The table below lists the band gap, energy above the bulk and layer spacing of 10 sheets that contain tellurium. I calculated all values with r2SCAN+D3(BJ)-ATM in the unnamed code.

| crystal | form | band gap (eV) | energy above the bulk (J/m²) | layer spacing (Å) |
|---|---|---|---|---|
| PtTeSe | 3 layers | 0.0 | 0.467 | 5.255 |
| GeSbTe3 | 2 layers | 0.7 | 0.259 | 7.219 |
| GaTeCl | 3 layers | 2.6 | 0.213 | 7.281 |
| GeBiTe3 | 3 layers | 0.9 | 0.238 | 7.315 |
| Ga2TeSe | 4 layers | 0.6 | 0.233 | 8.311 |
| Al2GaInTeSe3 | 4 layers | 1.2 | 0.209 | 8.439 |
| GaInTe2 | 3 layers | 0.9 | 0.206 | 8.799 |
| Bi2Sb2Te3Se3 | 2 layers | 0.8 | 0.257 | 10.188 |
| ScSbTe3 | 3 layers | 0.5 | 0.251 | 10.389 |
| Ta5Te2 | 2 layers | 0.0 | 0.455 | 12.542 |

I find the largest layer spacing for Ta5Te2, 12.542 Å, and the smallest for PtTeSe, 5.255 Å. In this table I see no clear relation between the band gap and the layer spacing.